### Crystals of space group Pm that contain phosphorus: transverse speed of sound and mean nearest-neighbour distance

The table lists transverse speed of sound and mean nearest-neighbour distance for 9 crystals of space group Pm that contain phosphorus, calculated with PET-OMat-S in UPET 0.3.1. Some of these crystals exist only on paper, and calculations of this kind do not show which of them can be made.

| crystal | transverse speed of sound (km/s) | mean nearest-neighbour distance (Å) |
|---|---|---|
| Th3YP8 | 2.88 | 2.74 |
| AlIn5SbAs4P | 2.23 | 2.62 |
| Al6Sb4AsP | 2.84 | 2.55 |
| MnNiB2P2 | 4.10 | 2.01 |
| Si5GeP2N6 | 4.70 | 1.82 |
| AlGa2BiP4 | 2.19 | 2.42 |
| Ta2NbMoP4 | 3.19 | 2.50 |
| Al3In5Sb6AsP | 2.17 | 2.66 |
| Al2Ga4As3P3 | 3.26 | 2.41 |

Crystals with a larger mean nearest-neighbour distance tend to have a lower transverse speed of sound. Against the trend, Th3YP8, although its mean nearest-neighbour distance (2.74 Å) is larger than that of AlGa2BiP4 (2.42 Å), has a transverse speed of sound of 2.88 km/s, which is higher than the 2.19 km/s of AlGa2BiP4. Of all entries, Th3YP8 has the largest mean nearest-neighbour distance, 2.74 Å, and Si5GeP2N6 the smallest mean nearest-neighbour distance, 1.82 Å. AlGa2BiP4 and Al2Ga4As3P3 have nearly the same mean nearest-neighbour distance (2.42 Å and 2.41 Å), but their transverse speed of sound differs clearly: 2.19 km/s and 3.26 km/s.